Computed maximum zone-centre phonon frequency without LO shift and density of crystals that contain silicon

Computed values of the maximum zone-centre phonon frequency without LO shift and density are given for 8 crystals that contain silicon. We used PET-OMAD-S within UPET 0.3.1.

| crystal | max. phonon at Γ, no LO shift (cm⁻¹) | density (g/cm³) |
|---|---|---|
| ZrSi7Ge4C4 (P3m1) | 753.18 | 4.42 |
| ZrSi2 (I4/mmm) | 292.35 | 5.06 |
| SnSiO4 (Cmmm) | 822.25 | 5.87 |
| HfSiSe4 (Cmmm) | 376.29 | 6.34 |
| TaSi2C3 (I-4m2) | 803.72 | 6.52 |
| NbW2Si6 (C2/m) | 391.44 | 8.47 |
| Nb5Pt3Si8 (Pm) | 451.10 | 8.83 |
| Hf3VAlSi3 (Pm) | 440.73 | 8.90 |

The maximum zone-centre phonon frequency without LO shift and the density show no clear relation in this table. The density spans from 4.42 g/cm³ for ZrSi7Ge4C4 to 8.90 g/cm³ for Hf3VAlSi3.